Crystals of space group Imm2, band gaps

The 13 crystals of space group Imm2 in the table are listed with their band gaps. These were obtained from calculations with LDA in GPAW. Before these calculations, the structures were relaxed with PBEsol. The mean atomic mass comes from the formula alone, not from the calculations.

```
crystal     band gap (eV)  mean atomic mass (u)
BaHfAl2O6            3.73                    47
Si5Ge2Sn2C           0.00                    54
V3Co2RuSi3           0.00                    51
Hf3SiO4              0.00                    78
SrHfAl2O6            3.94                    42
TaNbCrN3             0.00                    61
YScAlN3              0.46                    34
Al2BSbAs2            0.82                    56
CaHfAl2O6            4.07                    37
GaIn2As3             0.00                    87
CrW2CN2              0.00                    77
Na3LiZn2S4           1.36                    33
LuScAl2O6            3.74                    37
```

In most cases, a crystal whose band gap is larger has a lower mean atomic mass. An exception: BaHfAl2O6, with a larger band gap than YScAlN3 (3.73 eV against 0.46 eV), has a mean atomic mass of 47 u, which is higher than the 34 u of YScAlN3. Likewise, SrHfAl2O6 has a larger band gap than Na3LiZn2S4 (3.94 eV vs. 1.36 eV) and nevertheless a higher mean atomic mass (42 u vs. 33 u). The band gap decreases at every step along CaHfAl2O6 4.07 eV, SrHfAl2O6 3.94 eV, BaHfAl2O6 3.73 eV, where only one element changes down a group. Of the crystals in the table, 5 contain oxygen. Their mean band gap is 3.10 eV, against 0.33 eV for the remaining ones.